All values of work function and density of states near the Fermi level in this table come from r2SCAN calculations performed with GPAW 26.7.0 on 18 films that contain niobium. Prior to computing the properties, each structure was relaxed with PBE.

```
crystal           crystal structure                     film  work function (eV)  DOS within 0.2 eV of the Fermi level (states/eV per atom)
Nb3W3Si8As4(010)                  –  12 Å, As at the surface                 4.9                                                       0.35
Nb2AsP(010)                    Imm2                    6.9 Å                 4.7                                                       0.53
TaNbWGe6(001)                     –   14 Å, W at the surface                 4.7                                                       0.46
NbW(010)                       Cmmm                    4.6 Å                 4.6                                                       1.19
Nb2ReMo2(100)                     –  13 Å, Re at the surface                 4.5                                                       0.67
Ta2NbGe6(001)                     –  14 Å, Ta at the surface                 4.5                                                       0.62
NbGe2(0001)                  P6_222                    4.5 Å                 4.3                                                       0.67
NbAl2Ni(100)                  I-4m2                    5.7 Å                 4.3                                                       0.66
NbZn3(111)                        –   9 Å, Zn at the surface                 4.3                                                       0.62
Nb3Mo2C5(001)                     –  11 Å, Mo at the surface                 4.3                                                       0.48
Hf3NbN4(100)                   C2/m                   10.4 Å                 4.2                                                       0.48
NbN(11-20)                  WC type                    7.4 Å                 4.1                                                       0.51
NbSi2(0001)                  P6_222                    8.8 Å                 4.0                                                       0.73
Nb2Mo3(100)                       –  13 Å, Mo at the surface                 4.0                                                       0.72
HfNbC2(010)                    Pmmn                    9.1 Å                 3.7                                                       0.22
NbC(001)                  rock salt                    9.0 Å                 3.5                                                       0.38
ZrNbZn2(010)                   Amm2                    7.9 Å                 3.5                                                       1.01
Nb2C(10-10)                       –  11 Å, Nb at the surface                 3.3                                                       0.56
```

Among these crystals, NbW(010) has the highest density of states near the Fermi level, 1.19 states/eV per atom, and HfNbC2(010) the lowest density of states near the Fermi level, 0.22 states/eV per atom. Within this set, the density of states near the Fermi level does not follow the work function in any obvious way. A mean density of states near the Fermi level of 0.41 states/eV per atom is found for the 4 entries that contain carbon, while the remaining entries give 0.66 states/eV per atom.